The gap between filled and empty levels and maximum atomic spin moment of arsenic-doped crystals

The table below lists the gap between filled and empty levels and maximum atomic spin moment of 12 arsenic-doped crystals, all calculated with PBEsol in the unnamed code.

```
crystal,crystal structure,defect,gap between filled and empty levels (eV),max. spin moment of an atom (μB)
In2Si2O7,C2/m,"As-doped, cell of 44 atoms",0.554,0.3
MgSiO3,Pnma,"As-doped, cell of 40 atoms",0.538,0.3
ZnWO4,P2/c,"As-doped, cell of 24 atoms",0.516,0.3
HfO2,P2_1/c,"As-doped, cell of 24 atoms",0.453,0.4
KZn2BBr2O3,R32,"As-doped, cell of 36 atoms",0.452,0.2
BiFeO3,R3c,"As-doped, cell of 30 atoms",0.114,3.5
Ca2SnO4,Pbam,"As-doped, cell of 28 atoms",0.098,0.4
AgGaS2,I-42d,"As-doped, cell of 32 atoms",0.081,0.2
ZnAlNO,Pmc2_1,"As-doped, cell of 32 atoms",0.000,0.3
BaTiO3,Amm2,"As-doped, cell of 40 atoms",0.000,0.4
NiCN2,Cmcm,"As-doped, cell of 32 atoms",0.000,1.2
GaInO3,P6_3/mmc,"As-doped, cell of 30 atoms",0.000,0.3
```

Knowing the gap between filled and empty levels of a crystal in this table does not say much about its maximum atomic spin moment.